# Calculated maximum atomic spin moment and gap between filled and empty levels for point defects in crystals that contain copper

For 7 point defects in crystals that contain copper, the maximum atomic spin moment and gap between filled and empty levels were calculated with AM05 using SIESTA, and the results are collected in the table. All structures used here had first been relaxed with PBEsol.

```
crystal,crystal structure,defect,max. spin moment of an atom (μB),gap between filled and empty levels (eV)
Cu2O,Pn-3m,"Ni-doped, cell of 24 atoms",0.5,0.00
Ti2AlCuO6,R3,"Li interstitial, cell of 41 atoms",0.2,0.00
ScGaCu2O4,P-3m1,"Cu-on-Sc antisite, cell of 32 atoms",0.0,0.00
AlGaCu2O4,P-3m1,"Ga vacancy, cell of 31 atoms",0.3,0.00
TaCu3S4,P-43m,"Co-doped, cell of 32 atoms",1.5,0.21
AlCuSi2O6,C2/c,"Ge-doped, cell of 40 atoms",0.4,0.49
CuCrO2,C2/m,"In-doped, cell of 32 atoms",2.6,1.22
```

On the whole, the gap between filled and empty levels was larger where the maximum atomic spin moment was larger, although the tendency was not strict. Against this tendency, Ni-doped Cu2O had a larger maximum atomic spin moment than Ge-doped AlCuSi2O6 (0.5 μB against 0.4 μB) but a gap between filled and empty levels that was smaller (0.00 eV against 0.49 eV). A mean maximum atomic spin moment of 0.3 μB was found for the 3 crystals that contain aluminium, and one of 1.1 μB for all others.